Films that contain chlorine: surface energy and mean nearest-neighbour distance

This table gives calculated values of surface energy and mean nearest-neighbour distance for 10 films that contain chlorine. The calculations were done with PET-OMat-S+D3(BJ) in UPET 0.3.1.

```
crystal	crystal structure	film	surface energy (J/m²)	mean nearest-neighbour distance (Å)
TiBrCl(100)	P4/nmm	9.2 Å	0.29	2.590
RbKCl2(11-20)	R-3m	4.5 Å	0.30	3.038
BaCl2(010)	Pnma	4.7 Å	0.29	3.056
ZnCl2(100)	Pna2_1	6.4 Å	0.24	2.257
CuCl(110)	zinc blende	7.5 Å	0.23	2.224
RbCl(001)	rock salt	13.1 Å	0.19	3.288
LaCl3(0001)	P6_3/m	4.4 Å	0.26	2.797
KCl(110)	rock salt	11.0 Å	0.37	3.087
K5BrCl4(11-20)	R-3m	6.8 Å	0.36	3.121
CsTlICl(110)	P4mm	13.7 Å	0.14	3.176
```

Of the crystals in the table, KCl(110) has the highest surface energy, at 0.37 J/m², and CsTlICl(110) has the lowest, at 0.14 J/m². In this table, the surface energy and the mean nearest-neighbour distance show no clear relation to each other. Averaged over the 3 crystals that contain potassium, the surface energy is 0.34 J/m², compared with 0.23 J/m² for the remaining crystals.